Crystals that contain aluminium: band gap and maximum zone-centre phonon frequency without LO shift

Using SG4 in VASP 6.6.1, the band gap and maximum zone-centre phonon frequency without LO shift were calculated for 10 crystals that contain aluminium, and these values make up the table below.

| crystal | band gap (eV) | max. phonon at Γ, no LO shift (cm⁻¹) |
|---|---|---|
| Al2SbAs (R3m) | 0.4 | 359 |
| AlAgSeS (I2_12_12_1) | 1.5 | 425 |
| Sc2AlGa (P4/mmm) | 0.0 | 334 |
| AlCuTe2 (Pmn2_1) | 0.2 | 347 |
| AlAgTe2 (P-4m2) | 0.6 | 340 |
| AlGa (Cmcm) | 0.0 | 282 |
| AlAgO2 (R-3m) | 1.5 | 692 |
| AlAuSeS (I2_12_12_1) | 0.7 | 414 |
| LaAlO3 (R-3c) | 3.9 | 756 |
| AlTlAsP (R3m) | 0.2 | 412 |

The maximum zone-centre phonon frequency without LO shift ranges from 282 cm⁻¹ for AlGa, which has the lowest maximum zone-centre phonon frequency without LO shift, up to 756 cm⁻¹ for LaAlO3, which has the highest maximum zone-centre phonon frequency without LO shift. Crystals with a larger band gap tend to have a higher maximum zone-centre phonon frequency without LO shift as well, although this is a general tendency and not a strict rule. One exception can be seen when comparing AlAgTe2 with AlTlAsP. Although AlAgTe2 has the larger band gap (0.6 eV against 0.2 eV), its maximum zone-centre phonon frequency without LO shift of 340 cm⁻¹ is lower than that of AlTlAsP, which is 412 cm⁻¹.